In this exercise we examine 6 crystals with the half-Heusler structure. The table reports their lattice parameter a, density of states near the Fermi level, formation energy and Fermi velocity, each calculated with LDA as implemented in VASP 6.6.1.

```
crystal  a (Å)  DOS within 0.2 eV of the Fermi level (states/eV per atom)  formation energy (eV/atom)  mean Fermi velocity (×10⁵ m/s)
AlCuAg   5.772                                                       0.37                      0.0815                          11.652
InCdGe   6.576                                                       0.57                      0.1500                           8.693
PtSiC    5.405                                                       0.43                      0.9105                           5.547
PdSiC    5.357                                                       0.46                      1.0931                           5.058
NiSiC    4.969                                                       0.27                      0.7907                           4.720
PtMoSi   5.842                                                       1.21                      0.0471                           2.574
```

The formation energy is highest for PdSiC, which reaches 1.0931 eV/atom, and lowest for PtMoSi, which has 0.0471 eV/atom. The lattice parameter a and the formation energy tend to move in opposite directions: where the lattice parameter a is larger, the formation energy is mostly lower. One exception is InCdGe. Its lattice parameter a of 6.576 Å exceeds the 5.772 Å of AlCuAg, while its formation energy, at 0.1500 eV/atom, is higher than that of AlCuAg, at 0.0815 eV/atom. Consider the series NiSiC 0.7907 eV/atom, PdSiC 1.0931 eV/atom, PtSiC 0.9105 eV/atom. Only one element is exchanged, moving down a group, yet the formation energy does not change in one direction. The mean formation energy is 0.9314 eV/atom among the 3 crystals that contain carbon and 0.0929 eV/atom among the rest.